### Crystals of three elements compared by bulk modulus, volume per atom, elastic constant C13 and Poisson's ratio

We calculate the bulk modulus, volume per atom, elastic constant C13 and Poisson's ratio of 8 crystals of three elements. We use MACE-MPA-0+D3(BJ) and run the calculations in MACE. The table below shows the results.

```
crystal           bulk modulus (GPa)  volume per atom (Å³)  C13 (GPa)  Poisson's ratio
Bi4P2Se3 (P-3m1)                  45                  26.7      36.12            0.345
AlInS3 (R32)                      93                  19.4      61.70            0.344
Sn4TeS7 (P3m1)                    36                  23.6      11.97            0.245
In4SeS3 (R3m)                     32                  27.9       8.38            0.246
YIO (P4/nmm)                      31                  23.9      11.11            0.243
Al3GaS6 (R3)                     103                  17.3      62.05            0.316
TlSbO2 (P4mm)                     22                  19.7       9.07            0.269
Si3Ge3N8 (R3)                    224                  10.5     115.97            0.275
```

Si3Ge3N8 shows the smallest volume per atom, 10.5 Å³. In4SeS3 shows the largest, 27.9 Å³. The elastic constant C13 and the volume per atom tend to move in opposite directions. A higher elastic constant C13 usually goes with a smaller volume per atom. An exception is Bi4P2Se3 against TlSbO2: Bi4P2Se3 has the higher elastic constant C13 of the two (36.12 GPa against 9.07 GPa), yet its volume per atom of 26.7 Å³ is larger than that of TlSbO2 (19.7 Å³).